Distance to the site's neighbours and substitution energy of point defects in crystals that contain tin, calculated values

I calculated the distance to the site's neighbours and substitution energy of 10 point defects in crystals that contain tin with PBEsol in VASP 6.6.1. The results are in the table.

```json
[
  {"crystal": "CdAuSn2", "crystal structure": "P-3m1", "defect": "Pb-doped, cell of 36 atoms", "mean distance to neighbours (Å)": 3.128, "substitution energy (eV)": 0.33},
  {"crystal": "SnO2", "crystal structure": "P4_2/mnm", "defect": "In-doped, cell of 24 atoms", "mean distance to neighbours (Å)": 2.142, "substitution energy (eV)": 2.36},
  {"crystal": "Cd2GeSnO6", "crystal structure": "R3", "defect": "Sb-doped, cell of 40 atoms", "mean distance to neighbours (Å)": 2.007, "substitution energy (eV)": 0.97},
  {"crystal": "Si5SnC6", "crystal structure": "P3m1", "defect": "B-doped, cell of 48 atoms", "mean distance to neighbours (Å)": 1.954, "substitution energy (eV)": 1.71},
  {"crystal": "Ag2SnPbSe4", "crystal structure": "I-4", "defect": "In-doped, cell of 32 atoms", "mean distance to neighbours (Å)": 2.606, "substitution energy (eV)": -0.21},
  {"crystal": "SnPbTeS", "crystal structure": "R3m", "defect": "Bi-doped, cell of 28 atoms", "mean distance to neighbours (Å)": 3.009, "substitution energy (eV)": 0.73},
  {"crystal": "Si7Sn", "crystal structure": "I-42m", "defect": "Sb-doped, cell of 32 atoms", "mean distance to neighbours (Å)": 2.600, "substitution energy (eV)": 0.44},
  {"crystal": "Si3GeSn", "crystal structure": "Cm", "defect": "Sb-doped, cell of 30 atoms", "mean distance to neighbours (Å)": 2.602, "substitution energy (eV)": 0.63},
  {"crystal": "Si4GeSnN8", "crystal structure": "Pm", "defect": "Ga-doped, cell of 28 atoms", "mean distance to neighbours (Å)": 1.867, "substitution energy (eV)": 3.70},
  {"crystal": "CdSnAs2", "crystal structure": "R-3m", "defect": "In-doped, cell of 28 atoms", "mean distance to neighbours (Å)": 2.819, "substitution energy (eV)": 0.12}
]
```

The substitution energy is highest for Ga-doped Si4GeSnN8 (3.70 eV) and lowest for In-doped Ag2SnPbSe4 (-0.21 eV). On the whole, the substitution energy is lower where the distance to the site's neighbours is larger. Compare Pb-doped CdAuSn2 with In-doped Ag2SnPbSe4: distance to the site's neighbours 3.128 Å against 2.606 Å, substitution energy 0.33 eV against -0.21 eV. The distance to the site's neighbours of Pb-doped CdAuSn2 is larger, and still its substitution energy is higher.